Below are 9 crystals of the Cu3Au type. For each, the Debye temperature and lattice parameter a were calculated with PET-MAD-S 1.6, using UPET.

```
crystal  elastic Debye temperature (K)  a (Å)
Cu3Rh                              351   3.65
Cu3Ir                              349   3.66
CuRh3                              388   3.76
GaPt3                              262   3.91
ZrIn3                              149   4.47
AuSn3                              119   4.57
ThSn3                              170   4.71
ThSc3                              213   4.74
NaPb3                              123   4.90
```

At the top of the range lies CuRh3, with a Debye temperature of 388 K. At the bottom lies AuSn3, with 119 K. On the whole, the Debye temperature is lower where the lattice parameter a is larger. This is a tendency, not a law. Compare ThSc3 and ZrIn3. The lattice parameter a of ThSc3 is larger, at 4.74 Å against 4.47 Å. Yet its Debye temperature is higher: 213 K against 149 K. On average, the Debye temperature is 363 K for the 3 crystals that contain copper, and 173 K for the rest.